Surface energy and mean nearest-neighbour distance of films with (110) faces

For 14 films with (110) faces, the table gives surface energy and mean nearest-neighbour distance as calculated with PET-OMat-S in UPET 0.3.1.

| crystal | crystal structure | film | surface energy (J/m²) | mean nearest-neighbour distance (Å) |
|---|---|---|---|---|
| Cs2Te3(110) | Cmc2_1 | 6.9 Å | 0.1 | 3.207 |
| LiPd2Sn(110) | Heusler | 6.6 Å | 0.8 | 2.657 |
| ScP(110) | rock salt | 5.6 Å | 1.6 | 2.610 |
| Mo5As4(110) | I4/m | 13.5 Å | 0.8 | 2.527 |
| TiSiGe(110) | F222 | 4.3 Å | 1.7 | 2.513 |
| TiAlNiRu(110) | P4mm | 6.4 Å | 1.9 | 2.512 |
| NbAlCo2(110) | P4/mmm | 7.8 Å | 2.2 | 2.499 |
| Al2NiRh(110) | P4/mmm | 8.4 Å | 1.6 | 2.494 |
| TaFeSb(110) | half-Heusler | 8.3 Å | 1.8 | 2.474 |
| CdGeAs2(110) | I-42d | 4.2 Å | 0.4 | 2.448 |
| HfCo2Si(110) | P4/mmm | 5.9 Å | 1.4 | 2.444 |
| GaCuSe2(110) | I-42d | 6.0 Å | 0.3 | 2.388 |
| NiGe(110) | Pnma | 8.7 Å | 1.4 | 2.316 |
| HfC(110) | rock salt | 4.9 Å | 3.5 | 2.242 |

The mean nearest-neighbour distance is largest for Cs2Te3(110) and smallest for HfC(110), at 3.207 Å and 2.242 Å. In this table, mean nearest-neighbour distance and surface energy show no clear relation. Similar mean nearest-neighbour distance does not mean similar surface energy: Mo5As4(110) and NbAlCo2(110) have 2.527 Å and 2.499 Å, but 0.8 J/m² and 2.2 J/m².